# Computed values for zinc vacancies in crystals that contain oxygen: maximum atomic spin moment, outward shift of the neighbours and maximum gap near the Fermi level

Below, the maximum atomic spin moment, outward shift of the neighbours and maximum gap near the Fermi level of 8 zinc vacancies in crystals that contain oxygen are shown. These values were obtained from PBE calculations in Quantum ESPRESSO.

| crystal | crystal structure | defect | max. spin moment of an atom (μB) | mean outward shift of neighbours (Å) | max. gap near the Fermi level (eV) |
|---|---|---|---|---|---|
| MgZn3Cd2O6 | C222 | Zn vacancy (site 2 of 2), cell of 23 atoms | 0.371 | 0.37 | 0.565 |
| MgZn3O4 | Pm | Zn vacancy (site 3 of 3), cell of 31 atoms | 0.254 | 0.22 | 1.510 |
| MgZnO2 | Pmn2_1 | Zn vacancy, +0.8% biaxial strain in the (001) plane, cell of 31 atoms | 0.303 | 0.24 | 2.046 |
| ZnGa2O4 | spinel | Zn vacancy, cell of 27 atoms | 0.415 | 0.12 | 2.105 |
| ZnBeO2 | I-42d | Zn vacancy, cell of 31 atoms | 0.356 | 0.18 | 2.294 |
| Zn2SiO4 | I-42d | Zn vacancy, cell of 27 atoms | 0.193 | 0.11 | 2.839 |
| Zn2Al3GaO8 | R-3m | Zn vacancy, cell of 27 atoms | 0.415 | 0.09 | 3.199 |
| Mg3ZnO4 | R-3m | Zn vacancy, cell of 31 atoms | 0.223 | 0.08 | 3.438 |

At the top of the range in outward shift of the neighbours stands the Zn vacancy in MgZn3Cd2O6, with 0.37 Å. At the bottom stands the Zn vacancy in Mg3ZnO4, with 0.08 Å. On the whole, the maximum gap near the Fermi level is smaller in crystals whose outward shift of the neighbours is larger. The trend is not without exceptions. Against this tendency, the maximum gap near the Fermi level of the Zn vacancy in MgZnO2 (2.046 eV) is larger than that of the Zn vacancy in MgZn3O4 (1.510 eV), although the Zn vacancy in MgZnO2 has a larger outward shift of the neighbours (0.24 Å against 0.22 Å). Of these crystals, 4 contain magnesium. Their mean outward shift of the neighbours is 0.23 Å. For the others, it is 0.12 Å.